Each row gives the calculated electron affinity and minimum direct gap of one of 7 sheets that contain tin (PBEsol+D3, GPAW 26.7.0). The crystal structures were relaxed beforehand with PBE+D3(BJ).

```
crystal	form	electron affinity (eV)	minimum direct gap (eV)
GeSn2Se6	2 layers	5.34	0.52
SnSeS	5 layers	5.26	0.90
SnO	4 layers	3.93	1.61
SnS2	single layer	5.16	1.83
SnPbI4	single layer	3.86	2.51
Mg2SnBr6	2 layers	3.54	2.95
BaSnF4	2 layers	2.26	3.35
```

The electron affinity mostly falls as the minimum direct gap rises: a larger minimum direct gap tends to come with a smaller electron affinity. The trend fails for SnS2 against SnO. With the larger minimum direct gap (1.83 eV against 1.61 eV), SnS2 has the larger electron affinity (5.16 eV against 3.93 eV).